Computed c-axis product of resistivity and mean free path, c-axis Drude plasma energy, formation energy and electron–phonon coupling constant for a set of crystals that contain ruthenium

The following table gives 7 crystals that contain ruthenium together with their c-axis product of resistivity and mean free path, c-axis Drude plasma energy, formation energy and electron–phonon coupling constant, as obtained from PBEsol calculations run in the unnamed code.

<table>
<tr><th>crystal</th><th>structure</th><th>c-axis product of resistivity and mean free path (×10⁻¹⁶ Ω m²)</th><th>c-axis Drude plasma energy (eV)</th><th>formation energy (eV/atom)</th><th>electron–phonon coupling λ</th></tr>
<tr><td>IrRu3</td><td>P-6m2</td><td>5.7</td><td>7.2</td><td>−0.0327</td><td>0.4</td></tr>
<tr><td>HfRu2Ge</td><td>P4/mmm</td><td>63.6</td><td>1.9</td><td>−0.5441</td><td>0.3</td></tr>
<tr><td>Ti2RuMo</td><td>P4/mmm</td><td>8.2</td><td>6.4</td><td>−0.4178</td><td>0.4</td></tr>
<tr><td>AlRu5</td><td>P-6m2</td><td>22.7</td><td>3.4</td><td>−0.1127</td><td>0.4</td></tr>
<tr><td>NbPtIrRu</td><td>P4mm</td><td>22.2</td><td>3.4</td><td>−0.2154</td><td>0.5</td></tr>
<tr><td>AgRu3</td><td>I4/mmm</td><td>12.3</td><td>4.1</td><td>0.5379</td><td>0.8</td></tr>
<tr><td>BaRu2As2</td><td>I4/mmm</td><td>31.1</td><td>2.6</td><td>−0.6978</td><td>0.2</td></tr>
</table>

A higher formation energy and a larger electron–phonon coupling constant tend to go together in these crystals, even if not every crystal fits the pattern. IrRu3 and NbPtIrRu are an example that does not fit. Although the formation energy of IrRu3 is higher (−0.0327 eV/atom, versus −0.2154 eV/atom for NbPtIrRu), its electron–phonon coupling constant is smaller (0.4, versus 0.5). The formation energy ranges from −0.6978 eV/atom for BaRu2As2 up to 0.5379 eV/atom for AgRu3.